### Calculated Debye temperature and Young's modulus for crystals that contain aluminium

The following table gathers the Debye temperature and Young's modulus of 18 crystals that contain aluminium. All values come from calculations with PBEsol, carried out in the unnamed code.

| crystal | structure | elastic Debye temperature (K) | Young's modulus (GPa) |
|---|---|---|---|
| AlIn2Sb3 | C222_1 | 218.56 | 60.0 |
| Al2NiCu | Heusler | 482.28 | 174.7 |
| LaScAl2O6 | P-3m1 | 562.56 | 183.7 |
| Ti2Al5Ag | Amm2 | 495.09 | 159.1 |
| AlAgHg2S4 | I-42m | 204.39 | 49.5 |
| AlInP2 | P3m1 | 369.81 | 95.4 |
| Al3GaInP5 | R3m | 435.71 | 110.8 |
| InAlSb2 | R3m | 231.05 | 62.8 |
| TiAlIr | I4mm | 383.74 | 209.3 |
| AlMo3 | P4/mmm | 405.04 | 208.4 |
| AlIrO4 | I4_1md | 604.24 | 313.9 |
| AlB2SbP2 | P3m1 | 565.09 | 180.9 |
| AlInAs2 | P-4m2 | 293.32 | 82.7 |
| Al3Cd | P-6m2 | 296.36 | 65.5 |
| AlGaP2S8 | C2 | 298.12 | 40.8 |
| TiNbAl2Ru4 | R-3m | 485.35 | 284.9 |
| TaVAl6 | P4/mmm | 591.17 | 254.2 |
| Al2NiRu | P4/mmm | 558.23 | 274.4 |

The table suggests that the Young's modulus generally follows the Debye temperature: crystals whose Debye temperature is higher mostly have a Young's modulus that is higher too. Looking closely, Ti2Al5Ag and TiAlIr do not fit the pattern. The Debye temperature is 495.09 K for Ti2Al5Ag and 383.74 K for TiAlIr, while the Young's modulus is 159.1 GPa for Ti2Al5Ag and 209.3 GPa for TiAlIr, so the Young's modulus of Ti2Al5Ag is lower. We see the same kind of departure in AlB2SbP2 and TiNbAl2Ru4. Of the two, AlB2SbP2 has the higher Debye temperature, with 565.09 K against 485.35 K for TiNbAl2Ru4, and yet the Young's modulus of AlB2SbP2, 180.9 GPa, is lower than that of TiNbAl2Ru4, 284.9 GPa. Although the Debye temperature of Al2NiCu, 482.28 K, is close to that of TiNbAl2Ru4, 485.35 K, the Young's modulus of the two is clearly different: 174.7 GPa against 284.9 GPa. Of the crystals in the table, AlIrO4 has the highest Debye temperature, 604.24 K, and AlAgHg2S4 the lowest, 204.39 K. If we separate out the 5 crystals that contain indium, their mean Debye temperature comes to 309.69 K, compared with 456.28 K for the others.